## Results for crystals of four elements: transverse speed of sound, elastic constant C13 and minimum optical phonon frequency

We calculated the transverse speed of sound, elastic constant C13 and minimum optical phonon frequency of 14 crystals of four elements with PET-OMat-S, using UPET, and collect the results here.

| crystal | structure | transverse speed of sound (km/s) | C13 (GPa) | min. optical phonon at Γ (cm⁻¹) |
|---|---|---|---|---|
| Nb4WCN4 | R3m | 3.2 | 241 | 78 |
| Ti2TaRu4W | P4/mmm | 1.9 | 211 | 60 |
| Ti2RuC2N | P-3m1 | 4.3 | 199 | 112 |
| Zr2WMo3N6 | P3m1 | 4.5 | 194 | 82 |
| NbAlRhRu | P4mm | 2.8 | 181 | 125 |
| Hf6TaC4N3 | R3m | 3.5 | 150 | 60 |
| Ta4V6SiPb | P-3m1 | 2.5 | 138 | 73 |
| ScAl2InN4 | P-42m | 4.1 | 123 | 175 |
| LaAlFe2O6 | R3 | 3.5 | 92 | 101 |
| ZrTi6CrC4 | P-6m2 | 3.0 | 86 | 18 |
| LiLa2ZnIn2 | P-6m2 | 1.6 | 36 | -60 |
| GaIn2AuSb4 | R3m | 1.4 | 31 | 21 |
| Mg2Be2TeSe3 | R3m | 2.4 | 30 | 37 |
| GaInBiAs | R3m | 1.9 | 19 | 34 |

Crystals with a higher minimum optical phonon frequency mostly have a higher transverse speed of sound as well, though the trend is not strict. Compare Ti2TaRu4W and ZrTi6CrC4. The minimum optical phonon frequency is higher for Ti2TaRu4W (60 cm⁻¹ against 18 cm⁻¹), but the transverse speed of sound of Ti2TaRu4W is lower (1.9 km/s against 3.0 km/s), contrary to the trend. The 5 crystals that contain nitrogen have a mean transverse speed of sound of 3.9 km/s, and the others one of 2.3 km/s. Of all the crystals listed, Zr2WMo3N6 has the highest transverse speed of sound (4.5 km/s) and GaIn2AuSb4 the lowest (1.4 km/s). Negative values in the frequency table below are how imaginary phonon frequencies are listed. Where one appears, the structure is not stable as given.